Calculations with r2SCAN, performed in the unnamed plane-wave code, provide the change in volume per atom and distance to the site's neighbours of 10 lead-doped crystals, which are shown in the table.

```json
[
  {"crystal": "Bi", "crystal structure": "R-3m", "defect": "Pb-doped, cell of 32 atoms", "change in volume (%)": 0.3, "mean distance to neighbours (Å)": 3.3491},
  {"crystal": "AlAgTe2", "crystal structure": "I-42d", "defect": "Pb-doped, cell of 32 atoms", "change in volume (%)": 3.1, "mean distance to neighbours (Å)": 3.0976},
  {"crystal": "Y3InN4", "crystal structure": "I4/mmm", "defect": "Pb-doped, cell of 32 atoms", "change in volume (%)": 1.5, "mean distance to neighbours (Å)": 2.5264},
  {"crystal": "BaCu2O2", "crystal structure": "I4_1/amd", "defect": "Pb-doped, cell of 30 atoms", "change in volume (%)": 4.4, "mean distance to neighbours (Å)": 2.4385},
  {"crystal": "Y3Sc4N7", "crystal structure": "R3m", "defect": "Pb-doped, cell of 42 atoms", "change in volume (%)": 1.4, "mean distance to neighbours (Å)": 2.4275},
  {"crystal": "Sc2InN3", "crystal structure": "P-3m1", "defect": "Pb-doped, +3% biaxial strain in the (0001) plane, cell of 24 atoms", "change in volume (%)": 1.5, "mean distance to neighbours (Å)": 2.4162},
  {"crystal": "HfTiN2", "crystal structure": "Pmmn", "defect": "Pb-doped, cell of 32 atoms", "change in volume (%)": 4.4, "mean distance to neighbours (Å)": 2.4078},
  {"crystal": "HfTi5N6", "crystal structure": "C2/m", "defect": "Pb-doped, cell of 36 atoms", "change in volume (%)": 4.1, "mean distance to neighbours (Å)": 2.3515},
  {"crystal": "TaVC2", "crystal structure": "R-3m", "defect": "Pb-doped, cell of 28 atoms", "change in volume (%)": 3.2, "mean distance to neighbours (Å)": 2.3305},
  {"crystal": "InN", "crystal structure": "wurtzite", "defect": "Pb-doped, cell of 36 atoms", "change in volume (%)": 1.2, "mean distance to neighbours (Å)": 2.2261}
]
```

The values of distance to the site's neighbours span the interval between Pb-doped InN, at 2.2261 Å, and Pb-doped Bi, at 3.3491 Å. For the crystals listed, the distance to the site's neighbours and the change in volume per atom appear to vary independently of each other. The mean distance to the site's neighbours is 2.3926 Å among the 6 crystals that contain nitrogen and 2.8039 Å among those that do not. Little separates Pb-doped Sc2InN3 and Pb-doped HfTiN2 in distance to the site's neighbours (2.4162 Å and 2.4078 Å), but their change in volume per atom clearly differs, at 1.5 % and 4.4 % respectively.